**Calculated mean nearest-neighbour distance, band gap and surface energy of films with (11-20) faces that contain antimony**

We calculated the mean nearest-neighbour distance, band gap and surface energy of 11 films with (11-20) faces that contain antimony using PBEsol as implemented in VASP, and the results are collected in the following table.

```
crystal           crystal structure    film  mean nearest-neighbour distance (Å)  band gap (eV)  surface energy (J/m²)
BiSb(11-20)                     R3m   4.4 Å                               2.9659            0.0                    0.3
Sb(11-20)                      R-3m  10.8 Å                               2.8405            0.0                    0.5
CoNiSbI(11-20)                 P3m1   5.9 Å                               2.4731            0.0                    0.7
Al3Ga2Sb5(11-20)                R3m   6.5 Å                               2.6590            0.0                    0.6
B2SbAs(11-20)                   R3m   5.3 Å                               2.0749            0.0                    1.4
BiSbTe(11-20)                  P3m1   8.8 Å                               2.9012            0.0                    0.4
NaSbTe2(11-20)                 R-3m   6.5 Å                               3.0414            0.2                    0.5
KHgSb(11-20)               P6_3/mmc   7.2 Å                               2.9619            0.3                    0.4
Al2Ga3Sb5(11-20)                R3m   4.3 Å                               2.6134            1.1                    0.5
Ca2SbBr(11-20)                P-6m2  10.6 Å                               3.0197            1.2                    0.1
CaZnCdSb2(11-20)               P3m1   4.5 Å                               2.7939            1.3                    0.5
```

The surface energy is highest for B2SbAs(11-20) (1.4 J/m²) and lowest for Ca2SbBr(11-20) (0.1 J/m²). The surface energy tends to decrease as the mean nearest-neighbour distance increases, so that crystals whose mean nearest-neighbour distance is larger mostly show a lower surface energy. Not all pairs follow the trend. For NaSbTe2(11-20), the mean nearest-neighbour distance is larger than for BiSbTe(11-20) (3.0414 Å against 2.9012 Å), while the surface energy of NaSbTe2(11-20) (0.5 J/m²) is higher than that of BiSbTe(11-20) (0.4 J/m²).